We calculate the Fermi velocity and density of states near the Fermi level of 15 crystals of space group R-3m. We use rev-vdW-DF2 and run the calculations in VASP. The table below shows the results. All structures are first relaxed with PBEsol. Only then do we compute the values. The formula fixes the mean atomic mass. The calculations do not produce it.

| crystal | mean Fermi velocity (×10⁵ m/s) | DOS within 0.2 eV of the Fermi level (states/eV per atom) | mean atomic mass (u) |
|---|---|---|---|
| Sc | 2.1 | 1.85 | 44.96 |
| Y | 2.7 | 1.53 | 88.91 |
| Lu | 2.8 | 1.40 | 174.97 |
| TiCuO2 | 3.0 | 0.57 | 35.85 |
| NiAg | 3.3 | 0.97 | 83.28 |
| CoCu | 3.4 | 1.00 | 61.24 |
| CoGe | 3.4 | 0.84 | 65.78 |
| AlCo | 3.5 | 0.91 | 42.96 |
| SrZrBi2 | 5.6 | 0.26 | 149.20 |
| SrZrAs2 | 5.9 | 0.17 | 82.17 |
| SrZrSb2 | 6.0 | 0.24 | 105.59 |
| TiTaC2 | 6.7 | 0.30 | 63.21 |
| HfTaC2 | 7.4 | 0.28 | 95.87 |
| Li | 7.7 | 0.50 | 6.94 |
| ZnCu | 11.8 | 0.27 | 64.46 |

ZnCu has the highest Fermi velocity in the table, at 11.8 ×10⁵ m/s. Sc has the lowest, at 2.1 ×10⁵ m/s. As a rule, a higher Fermi velocity comes with a lower density of states near the Fermi level. The rule is a tendency, not a law. An exception is Li against SrZrBi2. Its Fermi velocity is higher (7.7 ×10⁵ m/s against 5.6 ×10⁵ m/s), yet its density of states near the Fermi level is higher (0.50 states/eV per atom against 0.26 states/eV per atom). Another exception comes from HfTaC2 and SrZrAs2. The Fermi velocity of HfTaC2 is 7.4 ×10⁵ m/s, and that of SrZrAs2 is 5.9 ×10⁵ m/s. So HfTaC2 has the higher Fermi velocity. Still, its density of states near the Fermi level of 0.28 states/eV per atom is higher than the 0.17 states/eV per atom of SrZrAs2.